# Maximum gap near the Fermi level and defect formation energy of germanium interstitials: calculated values

For 11 germanium interstitials, the maximum gap near the Fermi level and defect formation energy were computed at the PBEsol level with VASP. The values are given in the table.

| crystal | crystal structure | defect | max. gap near the Fermi level (eV) | defect formation energy (eV) |
|---|---|---|---|---|
| SiGe2SnO8 | C2 | Ge interstitial, cell of 25 atoms | 2.00 | 0.78 |
| CsRbGe2Br6 | Pm | Ge interstitial, cell of 31 atoms | 1.72 | 1.35 |
| SiGe3O8 | C2 | Ge interstitial, cell of 25 atoms | 2.48 | 1.57 |
| In2SiGeO7 | Cm | Ge interstitial, cell of 34 atoms | 0.94 | 3.29 |
| SiGe | Cm | Ge interstitial, cell of 33 atoms | 0.21 | 3.30 |
| Mg4SiGeO8 | P3m1 | Ge interstitial, cell of 29 atoms | 1.38 | 4.38 |
| Cd4SiGeO8 | P2/m | Ge interstitial, cell of 29 atoms | 1.13 | 4.97 |
| Si3Ge3N8 | P-6 | Ge interstitial, cell of 29 atoms | 2.65 | 4.98 |
| Si2GeN4 | P2_1/m | Ge interstitial, cell of 29 atoms | 2.63 | 5.13 |
| MgGeN2 | Pna2_1 | Ge interstitial, cell of 33 atoms | 0.67 | 6.77 |
| Ge2SiN4 | Cc | Ge interstitial, cell of 29 atoms | 0.58 | 7.79 |

The calculations placed the Ge interstitial in Ge2SiN4 at the top of the range in defect formation energy, with 7.79 eV, and the Ge interstitial in SiGe2SnO8 at the bottom, with 0.78 eV. No clear relation between the defect formation energy and the maximum gap near the Fermi level was found in this table. The 4 crystals that contain nitrogen had a mean defect formation energy of 6.17 eV, compared with 2.81 eV for the others. For the Ge interstitial in Cd4SiGeO8 and the Ge interstitial in Si3Ge3N8, the defect formation energy was almost equal (4.97 eV against 4.98 eV), whereas the maximum gap near the Fermi level differed clearly (1.13 eV against 2.65 eV).

The defects were treated as neutral, and their energies refer to atoms exchanged with the pure elements.